**Density, minimum direct gap and lattice parameter a across crystals of space group Pmmn**

Below are 8 crystals of space group Pmmn. The density, minimum direct gap and lattice parameter a in the table come from PBE+D3(BJ) calculations run in GPAW 26.7.0. The mean atomic mass is given by the composition, so it does not come out of the calculations.

| crystal | density (g/cm³) | minimum direct gap (eV) | a (Å) | mean atomic mass (u) |
|---|---|---|---|---|
| HfBrN | 7.2 | 2.11 | 3.56 | 91 |
| ZrIN | 5.4 | 1.24 | 3.73 | 77 |
| InBrO | 5.4 | 2.22 | 3.66 | 70 |
| ZrBrN | 4.8 | 1.81 | 3.60 | 62 |
| TiBrN | 4.3 | 0.60 | 3.35 | 47 |
| ZrNCl | 4.0 | 1.85 | 3.52 | 47 |
| AlOF | 3.4 | 5.58 | 2.86 | 21 |
| AlClO | 2.9 | 5.99 | 3.15 | 26 |

There is a tendency for the lattice parameter a to be larger where the mean atomic mass is higher. Compare HfBrN with InBrO: at 91 u against 70 u, the mean atomic mass of HfBrN is higher, while its lattice parameter a of 3.56 Å is smaller than the 3.66 Å of InBrO.

The mean lattice parameter a is 3.22 Å among the 3 crystals that contain oxygen and 3.55 Å among the others. The extremes of the lattice parameter a are ZrIN at 3.73 Å and AlOF at 2.86 Å. Replacing one element by the next one down its group changes the lattice parameter a without a consistent direction: TiBrN 3.35 Å, ZrBrN 3.60 Å, HfBrN 3.56 Å.